### Crystals of four elements, calculated volume per atom and effective hole mass

Below are volume per atom and effective hole mass of 6 crystals of four elements. We calculated them with VASP 6.6.1 at the rMS-RPBEl level.

| crystal | structure | volume per atom (Å³) | hole mass (mₑ) |
|---|---|---|---|
| Al3AgAs2Se2 | P-4m2 | 24.35 | 0.40 |
| TaAlPb2O6 | P4/mmm | 12.49 | 0.49 |
| Mg2SiGeSe6 | R3 | 22.35 | 0.51 |
| Ba2BiSbO6 | R-3 | 16.17 | 0.79 |
| Sc3AgAs2Se2 | P-4m2 | 28.75 | 1.02 |
| LiAgB2S4 | I-4 | 15.75 | 1.10 |

The table shows no clear link between volume per atom and effective hole mass. The effective hole mass ranges from 0.40 mₑ for Al3AgAs2Se2 to 1.10 mₑ for LiAgB2S4.

These results say nothing about whether each crystal can actually be made. Some are known only from calculations.